# Crystals of two elements: volume per atom, density and formation energy

Calculated here with r2SCAN in the unnamed plane-wave code: volume per atom, density and formation energy of 7 crystals of two elements, one row per crystal. Unlike the other columns, the mean atomic mass was not obtained from the calculations. It follows from the formula.

```
crystal    structure  volume per atom (Å³)  mean atomic mass (u)  density (g/cm³)  formation energy (eV/atom)
GaSb     zinc blende                 28.82                  95.7            5.516                     -0.2347
In2Au         P4/mmm                 23.18                 142.2           10.188                     -0.1753
WO2         P4_2/mnm                 11.00                  71.9           10.865                     -2.0121
Si11Sn            R3                 21.16                  35.6            2.796                      0.0581
GeO2        P4_32_12                 14.72                  34.9            3.934                     -1.7464
Ta4W5          P-3m1                 16.68                 182.6           18.178                     -0.1110
Ti3Si         P4_2/n                 16.24                  42.9            4.390                     -0.5308
```

There is a general tendency for a larger volume per atom to come with a higher formation energy. An exception is GaSb against Si11Sn. Its volume per atom is larger (28.82 Å³ against 21.16 Å³), yet its formation energy is lower (-0.2347 eV/atom against 0.0581 eV/atom). The largest volume per atom in the table belongs to GaSb (28.82 Å³), the smallest volume per atom to WO2 (11.00 Å³).